## Calculated Debye temperature, electronic permittivity and Young's modulus for crystals that contain sodium

Below you will find 13 crystals that contain sodium, each with its Debye temperature, electronic permittivity and Young's modulus as calculated in the unnamed plane-wave code with PBEsol.

```json
[
  {"crystal": "Na3ClF2", "structure": "C2/c", "elastic Debye temperature (K)": 335.2, "electronic relative permittivity": 2.163, "Young's modulus (GPa)": 39.99},
  {"crystal": "KNaLi6Pb2O8", "structure": "P1", "elastic Debye temperature (K)": 361.4, "electronic relative permittivity": 3.962, "Young's modulus (GPa)": 79.53},
  {"crystal": "NaLiAg2Cl4", "structure": "Pmm2", "elastic Debye temperature (K)": 215.3, "electronic relative permittivity": 3.885, "Young's modulus (GPa)": 33.34},
  {"crystal": "Na2Al2SeS3", "structure": "C2", "elastic Debye temperature (K)": 249.7, "electronic relative permittivity": 4.343, "Young's modulus (GPa)": 30.17},
  {"crystal": "KNaAl2Te4", "structure": "I422", "elastic Debye temperature (K)": 187.0, "electronic relative permittivity": 7.269, "Young's modulus (GPa)": 33.78},
  {"crystal": "NaAlS2", "structure": "I-42d", "elastic Debye temperature (K)": 280.3, "electronic relative permittivity": 4.158, "Young's modulus (GPa)": 31.91},
  {"crystal": "K2Na2I2O", "structure": "I4/mmm", "elastic Debye temperature (K)": 171.5, "electronic relative permittivity": 3.227, "Young's modulus (GPa)": 20.78},
  {"crystal": "BaNa2SiS4", "structure": "I-42m", "elastic Debye temperature (K)": 215.5, "electronic relative permittivity": 4.411, "Young's modulus (GPa)": 27.63},
  {"crystal": "ThNaCuS3", "structure": "Cmcm", "elastic Debye temperature (K)": 221.2, "electronic relative permittivity": 6.385, "Young's modulus (GPa)": 47.07},
  {"crystal": "Na3LiAgBr2Cl3", "structure": "Imm2", "elastic Debye temperature (K)": 236.3, "electronic relative permittivity": 3.282, "Young's modulus (GPa)": 35.06},
  {"crystal": "Na6CdBr8", "structure": "Fm-3m", "elastic Debye temperature (K)": 185.6, "electronic relative permittivity": 3.059, "Young's modulus (GPa)": 25.83},
  {"crystal": "Na3ClF2", "structure": "C2/m", "elastic Debye temperature (K)": 323.6, "electronic relative permittivity": 2.178, "Young's modulus (GPa)": 39.01},
  {"crystal": "Na4WMoO8", "structure": "F-43m", "elastic Debye temperature (K)": 364.7, "electronic relative permittivity": 2.903, "Young's modulus (GPa)": 76.70}
]
```

KNaLi6Pb2O8 has the highest Young's modulus in the table, at 79.53 GPa. The lowest Young's modulus belongs to K2Na2I2O, at 20.78 GPa. On the whole, the Young's modulus goes up with the Debye temperature: where the Debye temperature is higher, the Young's modulus is mostly higher too. The tendency does not hold for Na2Al2SeS3 and KNaAl2Te4. Although Na2Al2SeS3 has a higher Debye temperature (249.7 K against 187.0 K), its Young's modulus (30.17 GPa) is lower than that of KNaAl2Te4 (33.78 GPa).